This table holds calculated values, not measured ones: the density of states near the Fermi level and defect formation energy of 10 point defects in crystals that contain selenium, obtained with PBEsol in SIESTA.

```
crystal     crystal structure                                                       defect  DOS within 0.4 eV of the Fermi level (states/eV per atom)  defect formation energy (eV)
CuRh2Se4               spinel                          Cu-on-Rh antisite, cell of 28 atoms                                                       0.55                          1.41
Pd2TeSe3                   Pc  Se-on-Pd antisite (next to 4 Se and 2 Te), cell of 24 atoms                                                       0.53                          2.31
TiWBSe                  P-6m2                                  W vacancy, cell of 31 atoms                                                       0.35                          1.10
CuSe2                    Pnnm                            Se interstitial, cell of 25 atoms                                                       0.45                          2.45
TiSn3Se4S4               C2/m                          Sn-on-Se antisite, cell of 24 atoms                                                       0.28                          0.13
Ti3Se4                 P6_3/m                   Se vacancy (6-fold site), cell of 27 atoms                                                       0.66                          3.98
KNi2Se2                I4/mmm                                  K vacancy, cell of 24 atoms                                                       1.11                          2.20
FeCuSe2                 P-42m                                 Fe vacancy, cell of 31 atoms                                                       0.44                          1.29
PtTeSe                 P2_1/m                                 Se vacancy, cell of 23 atoms                                                       0.38                          2.16
Zr2As3Se                 P4mm                             H interstitial, cell of 25 atoms                                                       0.24                          0.79
```

- As a tendency, the density of states near the Fermi level and the defect formation energy rise together in this table.
- Compare the Cu-on-Rh antisite in CuRh2Se4 with the Se interstitial in CuSe2. Although the Cu-on-Rh antisite in CuRh2Se4 has the higher density of states near the Fermi level, 0.55 states/eV per atom against 0.45 states/eV per atom, its defect formation energy of 1.41 eV is lower than that of the Se interstitial in CuSe2, 2.45 eV.
- I find the highest density of states near the Fermi level for the K vacancy in KNi2Se2, 1.11 states/eV per atom, and the lowest for the H interstitial in Zr2As3Se, 0.24 states/eV per atom.

I treat the defects as neutral and give their energies for exchange of atoms with the pure elements.